For each of 12 crystals of space group I4/mmm, basal-plane phonon-limited resistivity at 300 K and basal-plane product of resistivity and mean free path are given. These were obtained with r2SCAN, run in the unnamed plane-wave code.

| crystal | basal-plane phonon-limited resistivity at 300 K (μΩ cm) | basal-plane product of resistivity and mean free path (×10⁻¹⁶ Ω m²) |
|---|---|---|
| V3Pd2 | 18.1 | 7.94 |
| V2In | 11.7 | 8.85 |
| V2Al | 20.6 | 7.75 |
| NbW2 | 3.5 | 9.13 |
| Ti2Pd | 13.8 | 10.25 |
| V2Ga | 21.3 | 7.46 |
| AuPt2 | 12.1 | 6.25 |
| NbNi3 | 9.4 | 11.85 |
| W2Mo | 5.5 | 8.07 |
| Pt3Mo | 12.0 | 7.53 |
| Ti2Ag | 25.7 | 18.10 |
| CuRh2 | 14.5 | 5.23 |

The basal-plane phonon-limited resistivity at 300 K ranges from 3.5 μΩ cm for NbW2 to 25.7 μΩ cm for Ti2Ag. The basal-plane phonon-limited resistivity at 300 K and the basal-plane product of resistivity and mean free path vary independently of each other in this set, as far as can be seen. For the series V2Al 20.6 μΩ cm, V2Ga 21.3 μΩ cm, V2In 11.7 μΩ cm, one element moves down its group each time. The basal-plane phonon-limited resistivity at 300 K changes direction along the way. The mean basal-plane phonon-limited resistivity at 300 K is 17.9 μΩ cm for the 4 crystals that contain vanadium and 12.1 μΩ cm for all others.